# Scandium vacancies: maximum gap near the Fermi level and maximum atomic spin moment

The table lists maximum gap near the Fermi level and maximum atomic spin moment for 6 scandium vacancies, calculated with HSE06 in the unnamed code. The calculations start from structures that had previously been relaxed with r2SCAN.

| crystal | crystal structure | defect | max. gap near the Fermi level (eV) | max. spin moment of an atom (μB) |
|---|---|---|---|---|
| Sc3Al2GaN6 | R3 | Sc vacancy, cell of 23 atoms | 1.20 | 0.615 |
| Sc3AlGaN5 | Cm | Sc vacancy (site 3 of 3), cell of 29 atoms | 1.30 | 0.635 |
| ScInN2 | R-3m | Sc vacancy, cell of 27 atoms | 2.68 | 0.344 |
| ScHfTaO6 | P4_2nm | Sc vacancy, cell of 35 atoms | 2.69 | 0.520 |
| Sc2GaInO6 | R3 | Sc vacancy (site 1 of 2), cell of 39 atoms | 2.76 | 0.726 |
| Y2Sc4O9 | R3 | Sc vacancy (5-fold site), cell of 59 atoms | 3.16 | 0.559 |

Knowing the maximum gap near the Fermi level of a crystal in this set says little about its maximum atomic spin moment. The Sc vacancy in ScInN2 and the Sc vacancy in ScHfTaO6 have nearly the same maximum gap near the Fermi level (2.68 eV and 2.69 eV), yet their maximum atomic spin moments differ clearly: 0.344 μB and 0.520 μB. Of all the entries, the Sc vacancy in Y2Sc4O9 reaches the largest maximum gap near the Fermi level and the Sc vacancy in Sc3Al2GaN6 the smallest, with 3.16 eV and 1.20 eV respectively.